I ran MACE-MPA-0 calculations in MACE for 9 films with (010) faces that contain sulfur. The table gives the resulting mean nearest-neighbour distance and surface energy for each of them.

| crystal | crystal structure | film | mean nearest-neighbour distance (Å) | surface energy (J/m²) |
|---|---|---|---|---|
| Mg2CdSeS2(010) | Cmc2_1 | 7.1 Å | 2.4389 | 0.4 |
| SnPb4S5(010) | Immm | 8.7 Å | 2.9031 | 0.3 |
| NaBiS2(010) | Fdd2 | 8.8 Å | 2.6807 | 0.3 |
| InAgS2(010) | Pna2_1 | 8.2 Å | 2.4758 | 0.3 |
| Fe2SbAsS2(010) | P-1 | 10.8 Å | 2.2571 | 0.9 |
| Au2S3(010) | Fdd2 | 7.2 Å | 2.3553 | 0.4 |
| Sb2As2Te3S3(010) | C2/m | 8.0 Å | 2.4835 | 0.1 |
| HfTiS4(010) | Pc | 18.6 Å | 2.4202 | 0.9 |
| ZrS2(010) | P2_1/c | 6.3 Å | 2.4406 | 0.8 |

On the whole, surface energy falls as mean nearest-neighbour distance rises in this table, though not in every case. Among the exceptions I count SnPb4S5(010) and Sb2As2Te3S3(010). Here the crystal with the larger mean nearest-neighbour distance, SnPb4S5(010) (2.9031 Å against 2.4835 Å), has the higher surface energy (0.3 J/m² against 0.1 J/m²).